Computed band gaps of crystals of space group C2/m that contain chlorine

Below you will find band gaps of 12 crystals of space group C2/m that contain chlorine. The numbers come from PBEsol calculations run in Quantum ESPRESSO. Mean atomic mass is listed for reference only. It comes from the formula, not from the calculations.

| crystal | band gap (eV) | mean atomic mass (u) |
|---|---|---|
| Rb2K3Cl5 | 4.96 | 46.55 |
| K2BrCl | 4.57 | 48.39 |
| FeH4Cl2O2 | 0.00 | 18.09 |
| Rb4NCl | 0.00 | 65.22 |
| CrAs4H12ICl2 | 1.36 | 28.08 |
| Na5Br2Cl3 | 4.46 | 38.11 |
| Sr2CN2Cl2 | 4.28 | 40.88 |
| CaH2Se3CCl | 0.00 | 40.81 |
| Zn3As2S2Cl8 | 2.39 | 46.25 |
| CrP4H12ICl2 | 1.11 | 19.29 |
| Cu2Ag3Cl5 | 0.63 | 62.80 |
| CaH2CClO3 | 3.51 | 17.19 |

There is no obvious pattern connecting band gap with mean atomic mass in the table. Averaged over the 5 crystals that contain hydrogen, the band gap is 1.20 eV. The others average 3.04 eV.